We ran PBE calculations in GPAW on 9 films with (001) faces, and what you see in the table are the resulting net spin moment per atom and work function.

```
crystal	crystal structure	film	net moment per atom (μB)	work function (eV)
VO2(001)	rutile	5.7 Å	0.3	4.897
Fe2CuAuP2(001)	–	8 Å, P at the surface	1.1	4.294
MnGaGe(001)	P4/nmm	5.9 Å	0.8	4.733
Co(001)	fcc	14.1 Å	1.7	4.617
Fe(001)	Fd-3m	7.7 Å	2.5	4.061
Fe2Ni3(001)	–	13 Å, Ni at the surface	1.5	4.454
Al3CoPt4(001)	–	10 Å, Co at the surface	0.3	4.901
Ni(001)	fcc	14.1 Å	0.6	4.915
Co4Ir(001)	C2/m	16.1 Å	1.5	4.401
```

Among these crystals, Ni(001) has the largest work function, 4.915 eV, while Fe(001) has the smallest, 4.061 eV. There's a tendency here in the other direction. Where the net spin moment per atom is larger, the work function is usually smaller.

Not every crystal fits, though. Co(001) has a net spin moment per atom of 1.7 μB against 1.1 μB for Fe2CuAuP2(001), but its work function, at 4.617 eV, is larger than the 4.294 eV of Fe2CuAuP2(001). Take the 3 crystals that contain iron. Their mean work function is 4.270 eV. For the remaining crystals it's 4.744 eV.